**Worked example: maximum atomic spin moments for crystals with the spinel structure**

This exercise uses calculated data for 10 crystals with the spinel structure. The table gives maximum atomic spin moments, obtained with rSCAN in VASP 6.6.1. All crystal structures had been optimized with PBEsol before the calculations. The mean atomic mass is not a calculated result. It follows directly from the chemical formula.

```
crystal  max. spin moment of an atom (μB)  mean atomic mass (u)
Cr2NiO4                               2.8                  32.4
FeCo2O4                               3.9                  34.0
Cr2CoO4                               2.8                  32.4
Cr2FeO4                               3.5                  32.0
MnCr2O4                               4.4                  31.8
Cr2CuO4                               2.7                  33.1
ZnFe2O4                               4.1                  34.4
GaFe2O4                               3.9                  35.1
Co2SiO4                               2.7                  30.0
AlFe2O4                               3.9                  29.0
```

Does the mean atomic mass follow the maximum atomic spin moment? For these crystals, no clear pattern emerges. Split the table into two groups. The 5 crystals that contain iron have a mean maximum atomic spin moment of 3.9 μB. The others have a mean of 3.1 μB.